Calculated ionisation energy, band gap and electron affinity for films with (100) faces that contain carbon

We used Quantum ESPRESSO with PBEsol to calculate the ionisation energy, band gap and electron affinity of 6 films with (100) faces that contain carbon, and the table summarizes what came out.

\begin{tabular}{lrrrrr}
\hline
crystal & crystal structure & film & ionisation energy (eV) & band gap (eV) & electron affinity (eV) \\
\hline
Si2GeC(100) & Pmn2\_1 & 9.9 Å & 4.905 & 0.352 & 4.6 \\
Si3Ge2C(100) & I-4m2 & 3.7 Å, H-capped & 4.400 & 0.965 & 3.4 \\
Si3GeC2(100) & Imm2 & 7.8 Å & 5.168 & 0.165 & 5.0 \\
Hf4P4C(100) & I4/mmm & 9.1 Å & 4.511 & 0.172 & 4.3 \\
CO2(100) & P4\_12\_12 & 8.1 Å & 8.323 & 4.763 & 3.6 \\
Si5C(100) & I-4m2 & 5.3 Å, H-capped & 4.101 & 0.199 & 3.9 \\
\hline
\end{tabular}

As a rule, though not in every case, the crystals with a larger electron affinity are those with a smaller band gap. Si2GeC(100) and Hf4P4C(100) run against this tendency. Although the electron affinity of Si2GeC(100) is larger, 4.6 eV as against 4.3 eV, its band gap (0.352 eV) is larger than that of Hf4P4C(100) (0.172 eV). The largest band gap in the table belongs to CO2(100), at 4.763 eV, while Si3GeC2(100) has the smallest, at 0.165 eV.